Here 10 point defects in crystals that contain oxygen are set side by side by their maximum atomic spin moment and maximum gap near the Fermi level. Every value was computed with PBEsol using CP2K.

| crystal | crystal structure | defect | max. spin moment of an atom (μB) | max. gap near the Fermi level (eV) |
|---|---|---|---|---|
| Ba2MgB2O6 | R-3m | 12.5% Si | 0.4 | 2.1 |
| HfSiO4 | P-6m2 | P-doped, cell of 36 atoms | 0.9 | 2.4 |
| In3BiO6 | R3 | Ce-doped, cell of 30 atoms | 1.0 | 0.9 |
| Sc2Ti2O7 | C2/m | 16.7% Pb | 0.4 | 1.8 |
| Sr2ZrTiO6 | I4/m | 16.7% N | 0.8 | 1.4 |
| Y2Si2O7 | C2/m | Bi-doped, cell of 33 atoms | 0.3 | 2.8 |
| La5LuO9 | Cm | 5.56% N | 0.7 | 2.7 |
| BaSb2O6 | P-31m | Hf-doped, cell of 27 atoms | 0.1 | 2.8 |
| MoO3 | – | 12.5% Ta, sheet | 0.7 | 1.1 |
| GeO2 | rutile | 12.5% Fe | 1.7 | 0.5 |

In most cases, the crystals with the larger maximum atomic spin moment turn out to be the ones with the smaller maximum gap near the Fermi level. The trend does not always hold. P-doped HfSiO4 has a larger maximum atomic spin moment than MoO3 with 12.5% Ta (0.9 μB against 0.7 μB), yet its maximum gap near the Fermi level is larger: 2.4 eV compared with 1.1 eV.